# Calculated mean nearest-neighbour distance and surface energy for films with (010) faces

PET-MAD-S 1.6+D3(BJ) calculations in UPET 0.3.1 gave the mean nearest-neighbour distance and surface energy listed here for 15 films with (010) faces.

\begin{tabular}{lrrrr}
\hline
crystal & crystal structure & film & mean nearest-neighbour distance (Å) & surface energy (J/m²) \\
\hline
CaC2(010) & C2/c & 8.2 Å & 1.668 & 1.070 \\
ZnSnAsP(010) & Cc & 12.2 Å & 2.413 & 0.883 \\
GaIn4As5(010) & Imm2 & 10.8 Å & 2.559 & 0.715 \\
Y2ScAlN4(010) & C2/m & 8.1 Å & 2.090 & 2.596 \\
LaAs2(010) & P2\_1/c & 6.8 Å & 2.674 & 0.836 \\
CoP2(010) & P2\_1/c & 11.1 Å & 2.163 & 2.016 \\
MgCd3O4(010) & Amm2 & 13.0 Å & 2.045 & 1.037 \\
SrF2(010) & Pnma & 3.8 Å & 2.372 & 0.651 \\
Cd4SeS3(010) & Cm & 10.6 Å & 2.507 & 0.511 \\
GaB2AsN2(010) & Cm & 4.5 Å & 1.656 & 0.791 \\
ZnCdSb3I(010) & Cc & 10.0 Å & 2.734 & 0.714 \\
PdPtTe4(010) & P2\_1/c & 13.5 Å & 2.713 & 0.398 \\
Sc4AlInN6(010) & Cmmm & 20.2 Å & 2.138 & 1.492 \\
AlGa5P6(010) & Cm & 17.3 Å & 2.335 & 1.028 \\
NaBiS2(010) & Fdd2 & 8.7 Å & 2.653 & 0.451 \\
\hline
\end{tabular}

At the top of the range in mean nearest-neighbour distance stood ZnCdSb3I(010) with 2.734 Å, and at the bottom GaB2AsN2(010) with 1.656 Å. On the whole, a larger mean nearest-neighbour distance went with a lower surface energy in this table. CoP2(010) and GaB2AsN2(010) did not fit the tendency. CoP2(010) had the larger mean nearest-neighbour distance, 2.163 Å against 1.656 Å, and still the higher surface energy, 2.016 J/m² against 0.791 J/m².